Table 1 gives calculated values of maximum zone-centre phonon frequency without LO shift, lattice parameter a and density for 11 crystals of the CsCl type. The calculations used PET-OMat-S and were run in UPET 0.3.1. The mean atomic mass is not a calculated result. It follows directly from the chemical formula.

\begin{tabular}{lrrrr}
\hline
crystal & max. phonon at Γ, no LO shift (cm⁻¹) & a (Å) & density (g/cm³) & mean atomic mass (u) \\
\hline
HfOs & 145.39 & 3.258 & 17.710 & 184.4 \\
GdAg & 98.20 & 3.686 & 8.789 & 132.6 \\
CsI & 45.49 & 4.675 & 4.223 & 129.9 \\
ErMg & 213.60 & 3.757 & 5.999 & 95.8 \\
FePd & 179.07 & 3.046 & 9.531 & 81.1 \\
MgAg & 194.31 & 3.334 & 5.923 & 66.1 \\
ZnCo & 258.56 & 2.880 & 8.640 & 62.2 \\
CoNi & 230.41 & 2.797 & 8.923 & 58.8 \\
TiAl & 313.69 & 3.183 & 3.856 & 37.4 \\
BeCo & 522.30 & 2.591 & 6.483 & 34.0 \\
TiBe & 474.10 & 2.932 & 3.747 & 28.4 \\
\hline
\end{tabular}

In most cases, a higher maximum zone-centre phonon frequency without LO shift goes with a smaller lattice parameter a. A counterexample is found in ErMg and HfOs. With 213.60 cm⁻¹ against 145.39 cm⁻¹, ErMg has the higher maximum zone-centre phonon frequency without LO shift. With 3.757 Å against 3.258 Å, its lattice parameter a is still larger than that of HfOs. The mean lattice parameter a is 2.756 Å over the 3 crystals that contain cobalt. Over all other crystals it is 3.484 Å.